Density, formation energy and volume per atom for a set of crystals of four elements

Here we collect calculated density, formation energy and volume per atom for 12 crystals of four elements. The calculations used r2SCAN and were run in the unnamed plane-wave code. The mean atomic mass is included for reference. It is fixed by the formula, not computed.

```
crystal	density (g/cm³)	formation energy (eV/atom)	mean atomic mass (u)	volume per atom (Å³)
ScAlGaN3 (C2/c)	5.2	-1.20	31	9.8
Zr2NbMo3N6 (P3m1)	8.2	-0.90	54	11.0
ZnCuSn2O6 (R3)	6.8	-1.48	46	11.3
TaVMoO8 (P1)	5.1	-2.49	41	13.4
Sr2HfSnO6 (C2/m)	7.0	-3.08	57	13.5
BaCaZr2O6 (Amm2)	5.2	-3.52	46	14.5
Zr3Hf4IrSi8 (Pm)	8.7	-0.78	88	16.7
Zn2Cd4PdPt (Pmm2)	10.6	-0.22	110	17.3
Sc2Nb2AgAu (Cm)	8.4	-0.12	97	19.0
Al5As2P2N (R3m)	3.1	-0.62	36	19.3
Ca3VAs2C (P-6m2)	3.5	-0.45	48	22.5
CaCuAuSn2 (P2/m)	7.8	-0.42	108	22.9
```

Looking at the density column, the largest value is 10.6 g/cm³ for Zn2Cd4PdPt and the smallest is 3.1 g/cm³ for Al5As2P2N. Crystals with a higher density mostly have a higher mean atomic mass as well, though this is a tendency and not a strict rule. ScAlGaN3 and Ca3VAs2C go against this trend. ScAlGaN3 has the higher density of the two (5.2 g/cm³ against 3.5 g/cm³), yet its mean atomic mass (31 u) is lower than that of Ca3VAs2C (48 u). Density is mean atomic mass over volume per atom. For Ca3VAs2C the mean atomic mass is higher than for ScAlGaN3, but the volume per atom is larger too, 22.5 Å³ against 9.8 Å³, and this is what makes Ca3VAs2C the less dense crystal. Another exception is found for Zr3Hf4IrSi8 and CaCuAuSn2. With 8.7 g/cm³, Zr3Hf4IrSi8 has a higher density than CaCuAuSn2 with 7.8 g/cm³, while the mean atomic mass of Zr3Hf4IrSi8 (88 u) is lower than that of CaCuAuSn2 (108 u). CaCuAuSn2 has the heavier atoms, yet it is the less dense of the two. This is because its volume per atom is larger, 22.9 Å³ compared with 16.7 Å³ for Zr3Hf4IrSi8, which more than offsets the higher mass.